**Table of mean nearest-neighbour distance, surface energy and work function for films that contain hafnium**

The mean nearest-neighbour distance, surface energy and work function of 17 films that contain hafnium follow. They were calculated with GPAW, using PBE.

| crystal | crystal structure | film | mean nearest-neighbour distance (Å) | surface energy (J/m²) | work function (eV) |
|---|---|---|---|---|---|
| HfGaAu(11-20) | P-6m2 | 4.5 Å | 2.842 | 1.32 | 4.6 |
| HfAl3(100) | I4/mmm | 10.0 Å | 2.832 | 1.67 | 4.3 |
| HfGa(11-20) | WC type | 6.2 Å | 2.826 | 1.29 | 3.3 |
| Hf2Ga(101) | I4/mcm | 6.2 Å | 2.779 | 1.80 | 3.8 |
| ZrHfZn2(110) | P4mm | 6.5 Å | 2.776 | 1.52 | 3.8 |
| HfSi(100) | NiAs type | 9.4 Å | 2.658 | 1.66 | 4.4 |
| LiHfGa(11-20) | P-6m2 | 11.0 Å | 2.647 | 1.37 | 3.9 |
| HfSiSe(100) | P4/nmm | 5.3 Å | 2.625 | 1.80 | 4.7 |
| HfPtGe2(100) | Pmn2_1 | 7.7 Å | 2.616 | 1.33 | 4.4 |
| HfPdSi(001) | Pnma | 15.2 Å | 2.578 | 2.33 | 3.8 |
| HfPtSi2(010) | Pmc2_1 | 13.6 Å | 2.548 | 2.41 | 3.4 |
| HfN(001) | rock salt | 11.4 Å | 2.231 | 1.43 | 2.3 |
| ZrHfC2(110) | P4/mmm | 4.7 Å | 2.216 | 1.75 | 3.0 |
| HfNbCN(11-20) | R3m | 4.8 Å | 2.163 | 2.94 | 3.7 |
| Hf2TaNbC4(010) | C2/m | 6.4 Å | 2.122 | 3.35 | 3.7 |
| HfTi2N3(010) | Immm | 8.7 Å | 2.101 | 1.35 | 2.6 |
| HfWO4(101) | P4/mmm | 8.7 Å | 2.078 | 0.88 | 3.8 |

The highest surface energy belongs to Hf2TaNbC4(010), at 3.35 J/m². The lowest surface energy belongs to HfWO4(101), at 0.88 J/m². In this table the surface energy and the mean nearest-neighbour distance show no clear relation. Split the table. The 3 crystals that contain carbon average 2.68 J/m² in surface energy. The others average 1.58 J/m². Compare LiHfGa(11-20) and HfTi2N3(010). Surface energy: 1.37 J/m² and 1.35 J/m². Mean nearest-neighbour distance: 2.647 Å and 2.101 Å. Similar surface energy, different mean nearest-neighbour distance.